### Work function and density of states near the Fermi level of films that contain nickel

For 17 films that contain nickel, the table gives the work function and density of states near the Fermi level as calculated in SIESTA at the WC level. Before the calculations, each structure was relaxed using PBE.

```
crystal          crystal structure    film  work function (eV)  DOS within 0.2 eV of the Fermi level (states/eV per atom)
NiPdGe(001)                 P4/nmm  18.9 Å               4.304                                                       0.19
NiSi(001)                     Pnma  11.2 Å               4.324                                                       0.39
NiPdSi2(100)                  P2_1   9.1 Å               4.899                                                       0.39
Al5Ni3Cu2(110)              P4/mmm   8.3 Å               4.579                                                       0.39
CoNi2Si6(11-20)              P-3m1   3.8 Å               4.481                                                       0.43
FeNiB2(010)                   Amm2   8.7 Å               4.560                                                       0.52
Ni2Ge3(10-10)                P-3m1  10.5 Å               4.480                                                       0.52
CoNiSiGe(100)                 P2_1  13.7 Å               4.518                                                       0.55
Ni2SiGe(010)                P2_1/m   3.4 Å               4.518                                                       0.65
NiS2(001)                     Pnma  11.1 Å               5.020                                                       0.66
MnFe2CoNi2(001)               P2/m  18.3 Å               4.716                                                       0.69
BaNi2P2(101)                I4/mmm   7.5 Å               3.804                                                       0.77
TiNi4W(100)                   C2/m  15.7 Å               4.335                                                       0.86
NbNiSi(110)           half-Heusler   4.0 Å               4.203                                                       1.17
VNi3(100)                   I4/mmm   3.5 Å               4.403                                                       1.59
NiPd5(10-10)                 P-3m1   9.6 Å               4.981                                                       1.80
Ni3Pd(111)              Cu3Au type   6.3 Å               5.066                                                       1.99
```

No clear trend links the density of states near the Fermi level to the work function across these crystals. The work function ranges from 3.804 eV for BaNi2P2(101) to 5.066 eV for Ni3Pd(111).